The table lists the effective hole mass and effective electron mass of 10 crystals of space group Imm2 that contain antimony, which we calculate with PBE in VASP.

```
crystal       hole mass (mₑ)  electron mass (mₑ)
Al3In2Sb4As            0.071               0.034
Al2Ga3SbAs4            0.089               0.036
Al2GaSb2As             0.100               0.045
Ga5SbP4                0.285               0.070
AlGa2SbP2              0.161               0.098
Al5Sb4As               0.313               0.109
Sn2Pb4Sb2O13           3.190               0.299
Al5Sb2As2P             0.309               0.355
ScPb2SbO6              0.749               0.384
Sc2GaIn2Sb5            0.433               0.507
```

The effective electron mass spans from 0.034 mₑ for Al3In2Sb4As to 0.507 mₑ for Sc2GaIn2Sb5. The effective hole mass and the effective electron mass tend to move together: where the effective hole mass is larger, the effective electron mass is usually larger too. A comparison of Sn2Pb4Sb2O13 and Sc2GaIn2Sb5 runs against this tendency. Sn2Pb4Sb2O13 has the larger effective hole mass of the two (3.190 mₑ against 0.433 mₑ), while its effective electron mass (0.299 mₑ) is smaller than that of Sc2GaIn2Sb5 (0.507 mₑ). The 6 crystals that contain aluminium have a mean effective electron mass of 0.113 mₑ, and the others have one of 0.315 mₑ.